For 7 point defects in crystals that contain vanadium, maximum atomic spin moment and density of states near the Fermi level were calculated with PBE in GPAW and are tabulated below.

| crystal | crystal structure | defect | max. spin moment of an atom (μB) | DOS within 0.4 eV of the Fermi level (states/eV per atom) |
|---|---|---|---|---|
| VCo2Sn | Heusler | 25% Al | 1.44 | 0.793 |
| V3Ga | Pm-3n | 25% Hg | 0.00 | 1.330 |
| VMnAlC | P-6m2 | 12.5% Sn | 1.49 | 0.756 |
| Mg7V | Fm-3m | 14.3% Na | 2.41 | 0.608 |
| V3C2F | P-4m2 | 16.7% Sn | 0.98 | 0.710 |
| V3Al | Pm-3n | Ga-doped, cell of 32 atoms | 0.26 | 1.467 |
| VB2 | P6/mmm | Mn-doped, cell of 24 atoms | 1.84 | 0.449 |

Where the density of states near the Fermi level is higher, the maximum atomic spin moment is usually smaller. Compared with V3C2F with 16.7% Sn, VCo2Sn with 25% Al has a higher density of states near the Fermi level (0.793 states/eV per atom, 0.710 states/eV per atom) and still a larger maximum atomic spin moment (1.44 μB, 0.98 μB).